**Calculated median optical transition energy and reflectance at 589 nm of crystals that contain oxygen**

The following table contains calculated values of median optical transition energy and reflectance at 589 nm for 7 crystals that contain oxygen. The calculations were carried out in VASP 6.6.1 with r2SCAN+rVV10 (shifted to the HSE06 gap). The mean atomic mass in the table is not a result of the calculations. It follows directly from the formula.

\begin{tabular}{lrrrr}
\hline
crystal & structure & median optical transition energy (eV) & reflectance at 589 nm (\%) & mean atomic mass (u) \\
\hline
LaFeO3 & P4mm & 8.6 & 16.1 & 48.6 \\
ScFeO3 & P4mm & 8.3 & 13.3 & 29.8 \\
BiFeO3 & P4mm & 7.2 & 18.2 & 62.6 \\
Mg2ZnGe3O6 & Pm & 7.2 & 16.0 & 35.7 \\
SnPb5O8 & P-1 & 6.5 & 16.1 & 91.6 \\
Lu2Ge2O5 & P-3m1 & 6.1 & 23.7 & 63.9 \\
In2Ge2O5 & P-3m1 & 5.3 & 25.3 & 50.5 \\
\hline
\end{tabular}

The lowest reflectance at 589 nm in this set, 13.3 %, belongs to ScFeO3, and the highest reflectance at 589 nm, 25.3 %, belongs to In2Ge2O5. It can be seen that reflectance at 589 nm and median optical transition energy mostly run in opposite directions: the crystals with a higher reflectance at 589 nm usually have a lower median optical transition energy. The trend does not hold everywhere. Compared with Mg2ZnGe3O6, LaFeO3 has a higher reflectance at 589 nm (16.1 % against 16.0 %), but its median optical transition energy is higher (8.6 eV against 7.2 eV). The table can be split into the 3 crystals that contain germanium and the rest. The mean reflectance at 589 nm is 21.7 % for the first group and 15.9 % for the second.